Bulk modulus, minimum optical phonon frequency, maximum zone-centre phonon frequency without LO shift and mean nearest-neighbour distance for a set of crystals that contain silicon

All values in the table are calculated. They cover the bulk modulus, minimum optical phonon frequency, maximum zone-centre phonon frequency without LO shift and mean nearest-neighbour distance of 7 crystals that contain silicon and come from LDA runs in VASP 6.6.1.

<table>
<tr><th>crystal</th><th>structure</th><th>bulk modulus (GPa)</th><th>min. optical phonon at Γ (cm⁻¹)</th><th>max. phonon at Γ, no LO shift (cm⁻¹)</th><th>mean nearest-neighbour distance (Å)</th></tr>
<tr><td>YTaSi2O8</td><td>I-4m2</td><td>231.53</td><td>107</td><td>1069.9</td><td>1.71</td></tr>
<tr><td>SnSiO4</td><td>Pc</td><td>34.66</td><td>50</td><td>1072.7</td><td>1.73</td></tr>
<tr><td>TiTaSi2</td><td>Pmmm</td><td>170.98</td><td>-65</td><td>403.6</td><td>2.57</td></tr>
<tr><td>MgZnSi2O6</td><td>R3</td><td>219.41</td><td>166</td><td>790.2</td><td>1.80</td></tr>
<tr><td>SiGe</td><td>P3m1</td><td>84.68</td><td>57</td><td>411.3</td><td>2.37</td></tr>
<tr><td>AuSiAs</td><td>half-Heusler</td><td>114.49</td><td>146</td><td>181.7</td><td>2.65</td></tr>
<tr><td>Si2CO6</td><td>C2</td><td>83.85</td><td>135</td><td>1182.2</td><td>1.48</td></tr>
</table>

At the top end, AuSiAs reaches a mean nearest-neighbour distance of 2.65 Å, and at the bottom end Si2CO6 has 1.48 Å. The maximum zone-centre phonon frequency without LO shift generally runs against the mean nearest-neighbour distance: where one is larger, the other is usually lower. One exception is SnSiO4, whose mean nearest-neighbour distance of 1.73 Å is larger than the 1.71 Å of YTaSi2O8, whilst its maximum zone-centre phonon frequency without LO shift, 1072.7 cm⁻¹, is higher than 1069.9 cm⁻¹.

A negative frequency in this table marks an imaginary phonon mode, and a structure with one is not stable in this form.